# Results for crystals of space group P-3m1 that contain nitrogen: minimum optical phonon frequency, maximum zone-centre phonon frequency without LO shift and mean nearest-neighbour distance

The table lists the minimum optical phonon frequency, maximum zone-centre phonon frequency without LO shift and mean nearest-neighbour distance of 9 crystals of space group P-3m1 that contain nitrogen. I calculated all values with PET-OMat-S+D3(BJ) in UPET.

| crystal | min. optical phonon at Γ (cm⁻¹) | max. phonon at Γ, no LO shift (cm⁻¹) | mean nearest-neighbour distance (Å) |
|---|---|---|---|
| Y2InN3 | 102.29 | 560.93 | 2.3909 |
| Sc2AlN3 | 184.41 | 707.48 | 2.1534 |
| YSc2N3 | 152.07 | 623.15 | 2.2905 |
| AlGa2N3 | 139.00 | 697.98 | 2.0738 |
| YIn5N6 | 60.44 | 563.90 | 2.3511 |
| Hf2CN4 | 116.40 | 2101.88 | 1.7156 |
| Zr2SN2 | 157.75 | 589.69 | 2.2597 |
| Hf2SN2 | 117.96 | 624.65 | 2.2415 |
| AlIn2N3 | 112.41 | 604.26 | 2.2042 |

The mean nearest-neighbour distance and the maximum zone-centre phonon frequency without LO shift tend to move in opposite directions in this set. The tendency does not hold for Sc2AlN3 and AlGa2N3. With 2.1534 Å against 2.0738 Å, Sc2AlN3 has the larger mean nearest-neighbour distance, but its maximum zone-centre phonon frequency without LO shift, 707.48 cm⁻¹, is higher than that of AlGa2N3, 697.98 cm⁻¹. In this set, Y2InN3 has the largest mean nearest-neighbour distance and Hf2CN4 the smallest mean nearest-neighbour distance, with values of 2.3909 Å and 1.7156 Å.